Debye temperature and shear modulus for a set of crystals that contain tungsten

We calculated the Debye temperature and shear modulus of 9 crystals that contain tungsten with PBE. The runs were done in the unnamed code. The table shows the results. The calculations do not give the mean atomic mass. The formula does.

```
crystal           elastic Debye temperature (K)  shear modulus (GPa)  mean atomic mass (u)
W2MoSn6 (C222)                            306.4                68.41                 130.7
WSiGe (P4/mmm)                            512.3               157.37                  94.9
W2MoN3 (Cm)                               524.1               159.51                  84.3
WSi2 (P6_422)                             537.1               148.23                  80.0
WMoN2 (P6_3/mmc)                          615.8               204.02                  77.0
WO3 (ReO3 type)                           591.1               127.12                  58.0
CsInWMoO8 (P3m1)                          213.0                13.55                  54.6
W3MoO12 (Im-3m)                           611.9               123.37                  52.5
CsScWMoO8 (P3m1)                          236.4                15.07                  48.8
```

The Debye temperature ranges from 213.0 K for CsInWMoO8 to 615.8 K for WMoN2. The Debye temperature and the shear modulus tend to rise together. A higher Debye temperature mostly goes with a higher shear modulus.

The tendency does not hold for W3MoO12 and WSiGe. The Debye temperature of W3MoO12 is higher (611.9 K, against 512.3 K for WSiGe). Its shear modulus is lower (123.37 GPa, against 157.37 GPa). Compare WMoN2 (Debye temperature 615.8 K) with W3MoO12 (Debye temperature 611.9 K). The Debye temperature is nearly the same. The shear modulus is not: 204.02 GPa against 123.37 GPa.